**On the electron affinity, mean nearest-neighbour distance, band gap and ionisation energy of films with (110) faces**

We calculated the electron affinity, mean nearest-neighbour distance, band gap and ionisation energy of 14 films with (110) faces with PBE in VASP. The table reports the results.

| crystal | crystal structure | film | electron affinity (eV) | mean nearest-neighbour distance (Å) | band gap (eV) | ionisation energy (eV) |
|---|---|---|---|---|---|---|
| CsI(110) | CsCl type | 6.6 Å | 1.61 | 3.9349 | 3.41 | 5.019 |
| TlI(110) | rock salt | 10.1 Å | 2.81 | 3.3663 | 2.65 | 5.457 |
| CdTe(110) | – | 12 Å, Te at the surface | 4.05 | 2.8264 | 1.24 | 5.282 |
| Li3Sb(110) | Fm-3m | 9.3 Å | 2.88 | 2.7178 | 0.92 | 3.796 |
| AlAs(110) | zinc blende | 10.0 Å | 4.51 | 2.4629 | 0.81 | 5.321 |
| InCuSe2(110) | I-42d | 8.3 Å | 4.41 | 2.4425 | 0.61 | 5.022 |
| SiSe2(110) | I-42d | 12.1 Å | 4.20 | 2.2575 | 1.98 | 6.177 |
| Mg2SO(110) | P4/mmm | 14.6 Å | 2.67 | 2.2081 | 3.08 | 5.753 |
| Mg2ZnCdO4(110) | P4mm | 8.9 Å | 3.80 | 2.1003 | 1.08 | 4.888 |
| InN(110) | zinc blende | 3.6 Å | 4.30 | 2.0712 | 1.14 | 5.447 |
| SnO2(110) | I-42d | 6.2 Å | 6.01 | 2.0203 | 1.69 | 7.693 |
| YNbO4(110) | C2/c | 9.6 Å | 1.94 | 1.9418 | 3.49 | 5.431 |
| LiAgF2(110) | Pmn2_1 | 8.5 Å | 4.71 | 1.9280 | 1.76 | 6.470 |
| LiSi2N3(110) | – | 9 Å, Li at the surface | 1.92 | 1.7480 | 3.60 | 5.513 |

Where the electron affinity is larger, the band gap is usually smaller. LiAgF2(110) and Li3Sb(110) form an exception. The electron affinity of LiAgF2(110) (4.71 eV) is larger than that of Li3Sb(110) (2.88 eV). Even so, the band gap of LiAgF2(110) (1.76 eV) is larger than that of Li3Sb(110) (0.92 eV). Of all crystals in the table, SnO2(110) has the largest electron affinity, at 6.01 eV. The smallest electron affinity belongs to CsI(110), at 1.61 eV.